Germanium vacancies: maximum shift of a host atom and outward shift of the neighbours

For each of 9 germanium vacancies, the table shows the maximum shift of a host atom and outward shift of the neighbours. These figures were computed with GFN1-xTB, using tblite.

| crystal | crystal structure | defect | max. shift of a host atom (Å) | mean outward shift of neighbours (Å) |
|---|---|---|---|---|
| SiGe7Sn2 | R3m | Ge vacancy (site 6 of 7), cell of 29 atoms | 0.149 | -0.07 |
| Si5Ge4Sn | Imm2 | Ge vacancy (next to 2 Ge and 2 Si), cell of 49 atoms | 0.249 | -0.13 |
| SiGe4 | R-3m | Ge vacancy (site 2 of 4), cell of 29 atoms | 0.140 | -0.13 |
| SiGe5 | Imm2 | Ge vacancy (next to 4 Ge), +1% biaxial strain in the (001) plane, cell of 29 atoms | 0.195 | -0.15 |
| Si2Ge | Cm | Ge vacancy (site 4 of 4), cell of 35 atoms | 0.314 | -0.23 |
| SiGeSn | P3m1 | Ge vacancy (next to 1 Ge and 3 Sn), cell of 23 atoms | 0.608 | -0.38 |
| Si4Ge5Sn | Cm | Ge vacancy (site 5 of 5), cell of 29 atoms | 1.856 | -0.50 |
| Si3Ge13 | Cm | Ge vacancy (site 12 of 13), cell of 31 atoms | 2.358 | -0.64 |
| Si3Ge2Sn | Imm2 | Ge vacancy (next to 4 Si), cell of 29 atoms | 2.395 | -0.66 |

There is a broad trend in the table. A larger outward shift of the neighbours tends to go with a smaller maximum shift of a host atom, though not in every case. Not every crystal fits. The Ge vacancy in SiGe7Sn2 has the larger outward shift of the neighbours (-0.07 Å, against -0.13 Å for the Ge vacancy in SiGe4) but the larger maximum shift of a host atom (0.149 Å, against 0.140 Å).